# Crystals of two elements: static permittivity, minimum optical phonon frequency and refractive index

For 9 crystals of two elements we calculated static permittivity, minimum optical phonon frequency and refractive index with PBEsol, using the unnamed code, and collected the results in the table.

```
crystal          static relative permittivity  min. optical phonon at Γ (cm⁻¹)  long-wavelength refractive index
CdF2 (fluorite)                          8.78                            214.9                              1.71
BP (wurtzite)                            9.40                            209.8                              3.04
SiO2 (I-42d)                             3.95                            130.7                              1.50
Hf3N4 (I-43d)                           13.79                             60.7                              2.57
AlSe (Pnnm)                              9.79                             51.8                              2.65
BiO2 (C2/c)                             30.25                             51.5                              2.72
In2S3 (Cc)                              11.50                             46.9                              2.51
BaCl2 (Pnma)                            10.44                             33.2                              1.84
Pb3O4 (Pbam)                            26.71                             30.1                              2.62
```

In most pairs, the crystal with the higher static permittivity has the lower minimum optical phonon frequency. An exception appears with Hf3N4 (static permittivity 13.79, minimum optical phonon frequency 60.7 cm⁻¹) and BaCl2 (static permittivity 10.44, minimum optical phonon frequency 33.2 cm⁻¹): the crystal with the higher static permittivity, Hf3N4, has the higher minimum optical phonon frequency.